Values of formation energy and minimum direct gap in crystals that contain yttrium

This entry gives the calculated formation energy and minimum direct gap for 11 crystals that contain yttrium, obtained with r2SCAN in GPAW 26.7.0. The formula gives the mean atomic mass directly. It is not an outcome of the calculations.

```
crystal     structure  formation energy (eV/atom)  mean atomic mass (u)  minimum direct gap (eV)
CaY2Se4        spinel                      -2.195                  76.3                      2.6
CsYBr2Cl2         R3m                      -2.324                  75.4                      4.6
Y4HfSi3O14       R-3m                      -3.452                  38.3                      5.1
RbYS2            R-3m                      -2.199                  59.6                      3.4
YGa7P8           P3m1                      -0.547                  51.5                      1.5
YOF              R-3m                      -4.232                  41.3                      5.5
YScIn2N4        I-4m2                      -0.956                  52.4                      1.7
Y3In4N7          C2/m                      -0.810                  58.9                      1.7
YScAl2N4         P4mm                      -1.521                  30.5                      0.6
YTaO4            P2/c                      -3.569                  55.6                      4.9
LaYSc2O6       P4/mmm                      -3.514                  41.4                      3.1
```

In most pairs of crystals, the one with the larger minimum direct gap has the lower formation energy. One exception involves CsYBr2Cl2 and LaYSc2O6. The minimum direct gap of CsYBr2Cl2 (4.6 eV) exceeds that of LaYSc2O6 (3.1 eV), while its formation energy (-2.324 eV/atom) is higher than that of LaYSc2O6 (-3.514 eV/atom).